This table gives calculated Debye temperature and shear modulus of 12 crystals that contain platinum. The calculations were done with SevenNet-0 in SevenNet. Mean atomic masses are taken from the formulas, not from the calculations.

```
crystal              elastic Debye temperature (K)  shear modulus (GPa)  mean atomic mass (u)
Fe2Ni9Pt (P-3m1)                               361                 59.6                    70
MnNi5CuPt (Pmmm)                               321                 50.8                    76
NiPt (P4/mmm)                                  300                 70.9                   127
NiPtIrRu (Pmmm)                                293                 71.7                   137
CaPt3PbO8 (R3m)                                290                 37.9                    74
Fe2Co3Ni2Pt7 (P4mm)                            280                 61.5                   127
FePt (P4/mmm)                                  274                 57.9                   125
MnFeCo2Pt4 (Pmm2)                              241                 44.9                   126
Ni2CuPt12 (I4/m)                               211                 44.2                   168
PdPt2IrSi4 (Pm)                                187                 20.5                   100
PdPtTe2 (P-3m1)                                109                  8.4                   139
ZrAu7Pt (Imm2)                                 108                 11.8                   185
```

In general, the shear modulus increases with the Debye temperature, though not in every case. Compare Fe2Ni9Pt and NiPtIrRu. With 361 K, the Debye temperature of Fe2Ni9Pt is higher than the 293 K of NiPtIrRu, yet its shear modulus, 59.6 GPa, is lower than 71.7 GPa. NiPtIrRu has the highest shear modulus in the table (71.7 GPa), and PdPtTe2 has the lowest shear modulus (8.4 GPa). The 6 crystals that contain nickel have a mean shear modulus of 59.8 GPa, the others one of 30.2 GPa.